**Computed values: lattice parameter b, formation energy and lattice parameter a of crystals of space group Pma2 that contain silicon**

Below are the lattice parameter b, formation energy and lattice parameter a of 7 crystals of space group Pma2 that contain silicon. We calculated them with PBE, using VASP. Bear in mind that the mean atomic mass is not a computed value. The formula fixes it.

| crystal | mean atomic mass (u) | b (Å) | formation energy (eV/atom) | a (Å) |
|---|---|---|---|---|
| Lu2Fe4Si3Sn | 77.63 | 7.276 | -0.485 | 5.192 |
| Hf2Mn4Si3Ge | 73.36 | 7.157 | -0.546 | 5.089 |
| SmScFe4Si4 | 53.10 | 7.198 | -0.566 | 5.116 |
| SiGeSn2N4 | 49.27 | 7.686 | -0.159 | 5.612 |
| Sc2Fe3CoSi4 | 42.87 | 7.018 | -0.704 | 5.013 |
| Sc2Fe3NiSi4 | 42.85 | 7.038 | -0.706 | 5.013 |
| Sc2CrFe3Si4 | 42.18 | 7.141 | -0.638 | 4.970 |

Here lattice parameter b and lattice parameter a mostly rise together. A larger lattice parameter b usually comes with a larger lattice parameter a. Compare Sc2CrFe3Si4 and Sc2Fe3CoSi4. Sc2CrFe3Si4 has the larger lattice parameter b, 7.141 Å against 7.018 Å. But its lattice parameter a, 4.970 Å, is smaller than the 5.013 Å of Sc2Fe3CoSi4.

Split the table in two. The 4 crystals that contain scandium have a mean lattice parameter a of 5.028 Å. The others have a mean of 5.298 Å. The lattice parameter a ranges from 4.970 Å for Sc2CrFe3Si4 to 5.612 Å for SiGeSn2N4.